The table below lists the maximum atomic spin moment and gap between filled and empty levels of 9 point defects in crystals that contain oxygen. All values were calculated with r2SCAN+D3(BJ) in GPAW 26.7.0. Before these calculations, the structures were relaxed with PBEsol.

\begin{tabular}{lrrrr}
\hline
crystal & crystal structure & defect & max. spin moment of an atom (μB) & gap between filled and empty levels (eV) \\
\hline
SiO2 & P6\_322 & O interstitial, cell of 37 atoms & 1.128 & 0.00 \\
BaO2 & I4/mmm & 25\% F & 0.511 & 0.92 \\
Sn3PbO8 & Cmmm & Sn vacancy (site 1 of 2), cell of 23 atoms & 0.434 & 0.02 \\
Ga2O3 & C2/m & 25\% Hg & 0.344 & 0.00 \\
GeO2 & P3\_221 & 16.7\% N & 0.332 & 1.74 \\
LiAlO2 & R-3m & Pb-doped, −0.75\% biaxial strain in the (0001) plane, cell of 28 atoms & 0.264 & 0.45 \\
MgZnCd2O4 & Pm & Cd vacancy (site 2 of 2), cell of 31 atoms & 0.222 & 0.00 \\
Li2O & antifluorite & Zn-doped, cell of 24 atoms & 0.206 & 0.00 \\
CsCuO2 & Cmcm & 25\% Zn & 0.162 & 0.63 \\
\hline
\end{tabular}

No consistent pattern links the gap between filled and empty levels to the maximum atomic spin moment here.